Values: maximum atomic spin moment and volume per atom of 13 crystals that contain calcium, obtained from PBE+U calculations run in VASP 6.6.1. No calculation is needed for the mean atomic mass: the formula gives it.

| crystal | structure | mean atomic mass (u) | max. spin moment of an atom (μB) | volume per atom (Å³) |
|---|---|---|---|---|
| CaMg2Mn2O7 | Cmc2_1 | 25.9 | 3.1 | 10.4 |
| Ca2MnB6O12 | R-3 | 18.7 | 4.7 | 10.9 |
| CaV2P2O10 | Fdd2 | 24.3 | 1.1 | 11.5 |
| CaCr2P2O8 | R-3 | 25.7 | 3.8 | 11.6 |
| Ca2MnAlO5 | Ima2 | 26.9 | 3.9 | 12.3 |
| Ca2CrCoO5 | Cc | 30.1 | 2.9 | 12.5 |
| Ca3Ta2NiO9 | P-3m1 | 45.7 | 1.8 | 12.6 |
| Ca3Ni2O5 | Cm | 31.8 | 1.8 | 12.7 |
| Ca3Fe2Ge4O14 | P321 | 32.5 | 4.2 | 12.7 |
| Ca3InFeO6 | R-3c | 35.2 | 4.2 | 12.8 |
| Ca2HfCrO6 | Pm | 40.7 | 2.1 | 12.9 |
| Ca3GdRh20Sb6 | R3m | 102.2 | 6.9 | 17.6 |
| CsCaMnF6 | Imma | 38.0 | 3.8 | 18.7 |

Of all entries, Ca3GdRh20Sb6 has the largest maximum atomic spin moment, at 6.9 μB, while CaV2P2O10 has the smallest, at 1.1 μB. These data show no clear trend of volume per atom with maximum atomic spin moment.